### Crystals of space group Pmmm, with calculated shear modulus, density, Grüneisen parameter and heat capacity at 300 K

Below are 7 crystals of space group Pmmm. For each, the table gives shear modulus, density, Grüneisen parameter and heat capacity at 300 K as calculated with PBEsol in VASP.

| crystal | shear modulus (GPa) | density (g/cm³) | Grüneisen parameter at 300 K | isobaric heat capacity at 300 K (J/(K·mol of atoms)) |
|---|---|---|---|---|
| TiTaW2 | 68.4 | 15.4 | 1.680 | 24.6 |
| TaNbW2 | 82.0 | 16.2 | 1.739 | 24.3 |
| HfTiB4 | 257.9 | 8.2 | 1.334 | 15.5 |
| ZrTa3C4 | 222.3 | 12.5 | 1.912 | 18.7 |
| HfNbB4 | 240.4 | 9.3 | 1.593 | 16.3 |
| HfTaB4 | 241.2 | 11.9 | 1.693 | 16.4 |
| TiSi3O8 | 169.4 | 4.2 | 1.243 | 15.6 |

For shear modulus, the top value is 257.9 GPa, for HfTiB4. The bottom value is 68.4 GPa, for TiTaW2. Heat capacity at 300 K and shear modulus tend to move in opposite directions. Where the heat capacity at 300 K is higher, the shear modulus is mostly lower. HfTaB4 goes against this: its heat capacity at 300 K is higher than that of TiSi3O8 (16.4 J/(K·mol of atoms) against 15.6 J/(K·mol of atoms)), yet its shear modulus is higher (241.2 GPa against 169.4 GPa). The 3 crystals that contain boron have a mean shear modulus of 246.5 GPa. The others have a mean shear modulus of 135.5 GPa. HfTiB4 and TiSi3O8 have nearly the same heat capacity at 300 K, 15.5 J/(K·mol of atoms) and 15.6 J/(K·mol of atoms). Their shear modulus differs clearly: 257.9 GPa for HfTiB4, 169.4 GPa for TiSi3O8.